### Crystals of space group P-3m1 with their computed elastic constant C11, elastic constant C12, volume per atom and minimum optical phonon frequency

This entry collects 7 crystals of space group P-3m1. For each one, the elastic constant C11, elastic constant C12, volume per atom and minimum optical phonon frequency were calculated with SevenNet-0, and the runs were done in SevenNet 0.13.0.

| crystal | C11 (GPa) | C12 (GPa) | volume per atom (Å³) | min. optical phonon at Γ (cm⁻¹) |
|---|---|---|---|---|
| Mg3SO2 | 177 | 85 | 12.203 | 145.49 |
| Hf2PC | 244 | 100 | 15.265 | 121.82 |
| Hf2TiC3 | 441 | 145 | 11.828 | 104.34 |
| Co2RuSi6 | 172 | 152 | 13.609 | 73.40 |
| LaLuSc2O6 | 227 | 124 | 14.281 | 66.37 |
| Na3I2Cl | 29 | 11 | 30.533 | 39.65 |
| Cu5Au3Sn8 | 94 | 75 | 20.820 | 22.66 |

- At 145.49 cm⁻¹, Mg3SO2 tops the table in minimum optical phonon frequency, while Cu5Au3Sn8 sits at the bottom with 22.66 cm⁻¹.
- The volume per atom mostly runs against the minimum optical phonon frequency. Crystals whose minimum optical phonon frequency is higher generally show a smaller volume per atom.
- There are exceptions, Hf2PC among them. Its minimum optical phonon frequency (121.82 cm⁻¹) is higher than that of Co2RuSi6 (73.40 cm⁻¹), while its volume per atom (15.265 Å³) is larger than that of Co2RuSi6 (13.609 Å³).